# Crystals of space group P-4m2: density, volume per atom and maximum atomic spin moment

We calculated the density, volume per atom and maximum atomic spin moment of 9 crystals of space group P-4m2. The method was PBEsol, and the runs were done in VASP. The mean atomic mass is the exception among the columns. It follows from the formula alone.

```
crystal      density (g/cm³)  volume per atom (Å³)  max. spin moment of an atom (μB)  mean atomic mass (u)
HfVS4                    5.5                17.901                              1.27                 59.61
Mn3Al2Co3                7.2                11.472                              2.44                 49.45
Na2ZnFeAs2               4.7                18.810                              2.61                 52.84
Fe3Co2Cu7                9.0                11.239                              2.63                 60.85
Fe2Co2Ni7Cu              9.2                10.570                              2.63                 58.66
Mn3Ga2Co3                8.6                11.605                              2.65                 60.13
La2MnSb4                 7.0                27.624                              3.18                117.11
Mn3In2Co3                8.7                13.568                              3.19                 71.41
MgMn3Te4                 4.8                30.044                              4.04                 87.44
```

Put the maximum atomic spin moment next to the mean atomic mass. Where the maximum atomic spin moment is larger, the mean atomic mass is mostly higher as well. Compare Na2ZnFeAs2 with HfVS4. The maximum atomic spin moment is 2.61 μB for Na2ZnFeAs2 and 1.27 μB for HfVS4. The mean atomic mass is 52.84 u for Na2ZnFeAs2 and 59.61 u for HfVS4. So here the trend breaks, since the mean atomic mass of Na2ZnFeAs2 is lower. Compare La2MnSb4 and Mn3In2Co3. Their maximum atomic spin moment is nearly the same, 3.18 μB and 3.19 μB. Their mean atomic mass is clearly different, 117.11 u and 71.41 u. Now split the table. 5 crystals contain manganese. Their mean maximum atomic spin moment is 3.10 μB. The others average 2.29 μB.